# Calculated net spin moment per atom and band gap on the k-point mesh of crystals of three elements

Using VASP with r2SCAN, we calculated the net spin moment per atom and band gap on the k-point mesh of 10 crystals of three elements. The table summarizes the values. The crystal structures had been relaxed with PBE+U before these calculations were run. Gaps under 0.1 eV are given as zero.

```
crystal   structure  net moment per atom (μB)  gap on the k-point mesh (eV)
SrV3O6          R3m                      0.50                          0.00
Mn2Os2O7      Fd-3m                      1.13                          0.00
NbFeO3         Cmcm                      0.61                          0.00
MgMn8O13        R-3                      1.45                          0.00
FeB2O4         C2/c                      0.00                          0.47
Rb2Ni6O7       Pnnm                      0.00                          0.90
Y4MnO7         C2/m                      0.00                          1.08
Ni2B2O5         P-1                      0.22                          2.47
Na3Ni2F7     I4/mmm                      0.00                          3.32
CsMnF3     P6_3/mmc                      0.00                          3.97
```

Taking the 3 crystals that contain nickel as one group, their mean net spin moment per atom is 0.07 μB. The remaining crystals have a mean of 0.53 μB. The net spin moment per atom and the band gap on the k-point mesh mostly move in opposite directions. A crystal with a larger net spin moment per atom usually has a smaller band gap on the k-point mesh. Compare Ni2B2O5 and FeB2O4: the net spin moment per atom is larger for Ni2B2O5 (0.22 μB as opposed to 0.00 μB), yet the band gap on the k-point mesh of Ni2B2O5 is larger, at 2.47 eV against 0.47 eV.